For 8 sheets that contain tungsten we calculated the band gap, mean nearest-neighbour distance, ionisation energy and electron affinity with PBE in CP2K, and the results are gathered in the table below.

| crystal | band gap (eV) | mean nearest-neighbour distance (Å) | ionisation energy (eV) | electron affinity (eV) |
|---|---|---|---|---|
| WMoO4 | 1.08 | 2.030 | 6.9 | 5.8 |
| WMo3Se2S6 | 1.63 | 2.436 | 5.7 | 4.1 |
| NbReW2S8 | 1.53 | 2.410 | 5.7 | 4.2 |
| W3MoSe2S6 | 1.68 | 2.434 | 5.6 | 3.9 |
| Cu2WS4 | 1.65 | 2.271 | 5.6 | 3.9 |
| W3Se4S2 | 1.63 | 2.475 | 5.3 | 3.6 |
| W3Te2S4 | 1.48 | 2.491 | 5.0 | 3.5 |
| W3Te2Se4 | 1.35 | 2.598 | 4.8 | 3.5 |

Sorting the table by ionisation energy shows the electron affinity mostly rising with it, so crystals with a higher ionisation energy usually have a larger electron affinity. Averaged over the 3 crystals that contain molybdenum, the electron affinity is 4.6 eV, compared with 3.7 eV for the rest.